# Table of volume per atom and formation energy for crystals that contain nitrogen

Below you find the volume per atom and formation energy for 13 crystals that contain nitrogen. The numbers are calculated values. We used SevenNet-l3i5+D3(BJ) in SevenNet. No calculation is behind the mean atomic mass. You can read it off the formula.

<table>
<tr><th>crystal</th><th>structure</th><th>mean atomic mass (u)</th><th>volume per atom (Å³)</th><th>formation energy (eV/atom)</th></tr>
<tr><td>GaNO4</td><td>I-4</td><td>24.6</td><td>11.1</td><td>-0.621</td></tr>
<tr><td>Sc3AlInN5</td><td>Cm</td><td>34.7</td><td>11.0</td><td>-1.452</td></tr>
<tr><td>SiGeSnN4</td><td>Pm</td><td>39.4</td><td>13.2</td><td>-0.356</td></tr>
<tr><td>Sc8AlGaN10</td><td>R-3m</td><td>29.8</td><td>10.7</td><td>-1.829</td></tr>
<tr><td>YScAl2N4</td><td>P4mm</td><td>30.5</td><td>10.9</td><td>-1.463</td></tr>
<tr><td>AlNO4</td><td>P3_221</td><td>17.5</td><td>10.4</td><td>-1.054</td></tr>
<tr><td>GaAlN2</td><td>P3m1</td><td>31.2</td><td>10.9</td><td>-1.074</td></tr>
<tr><td>BNO4</td><td>I-4</td><td>14.8</td><td>7.8</td><td>-0.804</td></tr>
<tr><td>Al3InN4</td><td>Amm2</td><td>31.5</td><td>11.6</td><td>-1.071</td></tr>
<tr><td>Sc2GaInN4</td><td>P-42m</td><td>41.3</td><td>13.8</td><td>-0.989</td></tr>
<tr><td>SiGeN2O</td><td>Cm</td><td>28.9</td><td>12.8</td><td>-1.134</td></tr>
<tr><td>Ga3In2As4N</td><td>R3m</td><td>75.3</td><td>22.5</td><td>-0.153</td></tr>
<tr><td>Si2GeSn3N8</td><td>Cm</td><td>42.6</td><td>11.2</td><td>-0.234</td></tr>
</table>

Ga3In2As4N has the largest volume per atom in the table, at 22.5 Å³. BNO4 has the smallest volume per atom, at 7.8 Å³. Compare the mean atomic mass with the volume per atom. On the whole, a higher mean atomic mass comes with a larger volume per atom. Take Sc3AlInN5 and SiGeN2O. The mean atomic mass of Sc3AlInN5 is higher, 34.7 u against 28.9 u. But its volume per atom is smaller, 11.0 Å³ against 12.8 Å³. The 4 crystals that contain indium have a mean volume per atom of 14.7 Å³. For the others the mean is 11.0 Å³.

Some of these crystals exist only on paper. Calculations of this kind cannot show which of them can be made.